Calculated volume per atom, Fermi velocity and band gap of crystals of space group R-3m

The table below lists the volume per atom, Fermi velocity and band gap of 11 crystals of space group R-3m, all calculated with PBEsol in ABINIT 10.8.3.

```
crystal,volume per atom (Å³),mean Fermi velocity (×10⁵ m/s),band gap (eV)
FePd,13.260,3.90,0.0
AlCu,13.264,9.33,0.0
TiRh,14.854,4.35,0.0
LiAu,15.352,9.89,0.0
NbAg,17.083,5.58,0.0
ScGaP2,17.512,5.12,0.0
ScGaAs2,19.497,5.13,0.0
Li,20.271,7.72,0.0
LiCoTe2,20.649,2.64,0.0
AuSn2,24.730,9.60,0.0
SiSn,26.701,4.49,0.0
```

Do not look for a trend between the Fermi velocity and the volume per atom here, because the table does not show one. Of all the entries, SiSn has the largest volume per atom, at 26.701 Å³, and FePd has the smallest, at 13.260 Å³.